Calculated substitution energy, distance to the site's neighbours and change in volume per atom of point defects in crystals that contain cadmium

Here we compare 11 point defects in crystals that contain cadmium. For each, the table gives the substitution energy, distance to the site's neighbours and change in volume per atom. These were calculated with PET-OMat-S, using UPET.

```
crystal      crystal structure                                                               defect  substitution energy (eV)  mean distance to neighbours (Å)  change in volume (%)
Cd5Te2SeS2                 R3m                                           Br-doped, cell of 30 atoms                     -0.39                            2.969                 0.230
CdTe                  wurtzite                                           Cu-doped, cell of 36 atoms                      0.93                            2.630                -1.954
Cd                         hcp   Sn-doped, +2% biaxial strain in the (0001) plane, cell of 36 atoms                      0.28                            3.233                 1.053
Cd4TeSe3                  P3m1  I-doped, +2.4% biaxial strain in the (0001) plane, cell of 32 atoms                      0.34                            3.093                 1.402
CdHClO                  P6_3mc                                           Br-doped, cell of 32 atoms                      0.51                            2.822                 1.282
ZrCd2              cubic Laves                                           Ag-doped, cell of 24 atoms                      0.14                            2.799                -0.546
Cd4Hg2Se5S                P3m1                                           Te-doped, cell of 36 atoms                      0.35                            2.825                 1.118
CdHgTeS                  P-4m2                                            P-doped, cell of 32 atoms                      1.13                            2.521                -0.166
Cr2CdSe4                spinel                                           Ti-doped, cell of 28 atoms                     -1.20                            2.602                 0.964
Mg2Cd2Te3Se               Amm2                                            P-doped, cell of 32 atoms                      1.65                            2.518                -0.647
Zn3Cd2O5                   R3m                                           Al-doped, cell of 30 atoms                     -3.11                            1.833                -0.821
```

The distance to the site's neighbours does not follow the substitution energy in any clear way. Neither rises nor falls with the other. The substitution energy is highest for P-doped Mg2Cd2Te3Se (1.65 eV). It is lowest for Al-doped Zn3Cd2O5 (-3.11 eV). Split the table into two groups. The 5 crystals that contain tellurium average 0.73 eV in substitution energy. The rest average -0.51 eV. The defects are neutral. Their energies are for atoms exchanged with the pure elements.